Sheets that contain tellurium and their calculated electron affinity, minimum direct gap and ionisation energy

For 8 sheets that contain tellurium, the electron affinity, minimum direct gap and ionisation energy given below were obtained from PBE calculations performed with GPAW. The crystal structures had previously been relaxed with rev-vdW-DF2.

| crystal | form | electron affinity (eV) | minimum direct gap (eV) | ionisation energy (eV) |
|---|---|---|---|---|
| CdPTe3 | single layer | 4.23 | 0.7 | 4.96 |
| GeBi2Te4 | parallel, Te over Te | 3.90 | 1.0 | 4.86 |
| SnSb2Te4 | turned 180°, Te over Te | 4.25 | 0.7 | 4.81 |
| GeSnSb4Te8 | single layer | 3.91 | 0.8 | 4.52 |
| PbSb2Te4 | parallel, Te over Sb | 4.30 | 0.5 | 4.80 |
| MoTe2 | 4 layers | 3.93 | 1.0 | 4.74 |
| GaTe | single layer | 3.81 | 1.8 | 5.33 |
| WTe2 | 3 layers | 3.68 | 1.0 | 4.61 |

In the present data, the ionisation energy gives no reliable indication of the minimum direct gap. The highest ionisation energy in the table is that of GaTe, at 5.33 eV, whereas GeSnSb4Te8, at 4.52 eV, has the lowest.